The minimum direct gaps reported here for 15 crystals that contain indium are calculated values. I obtained them with LDA, as implemented in GPAW 26.7.0, and list them in the table. The crystal structures were relaxed beforehand with PBEsol. The mean atomic mass is given for reference and comes from the chemical formula, not from any calculation.

```
crystal      structure  mean atomic mass (u)  minimum direct gap (eV)
CaGaInTe4          I-4                 105.0                     0.75
CsInS2           I-42d                  78.0                     1.77
GaInAsP     I2_12_12_1                  72.6                     0.27
Al3In3As5P          Cm                  69.2                     0.59
AlIn2P3          I-4m2                  58.3                     1.16
AlInP2          Pmc2_1                  50.9                     1.52
AlGaInP3          Imm2                  50.7                     1.36
AlGaIn2N4           Pc                  47.8                     0.96
InGaZnO4          Imma                  44.8                     1.58
Al2Ga5InN8       P-42m                  39.3                     1.95
InHO2           Pmn2_1                  37.0                     1.90
Mg2Ga3InO8        R-3m                  35.8                     2.58
GaInB2N4            Cm                  32.8                     1.98
Al3InN4             Cm                  31.5                     2.28
Al3InO6             Cm                  29.2                     1.72
```

- Of the crystals in the table, Mg2Ga3InO8 has the largest minimum direct gap, 2.58 eV, and GaInAsP has the smallest, 0.27 eV.
- I observe a general tendency for the mean atomic mass to be lower in crystals whose minimum direct gap is larger, with some exceptions.
- This does not hold for CsInS2 and AlGaIn2N4. Although CsInS2 has the larger minimum direct gap (1.77 eV against 0.96 eV), its mean atomic mass (78.0 u) is higher than that of AlGaIn2N4 (47.8 u).
- Splitting the table, the 5 crystals that contain phosphorus average 0.98 eV in minimum direct gap, while the others average 1.75 eV.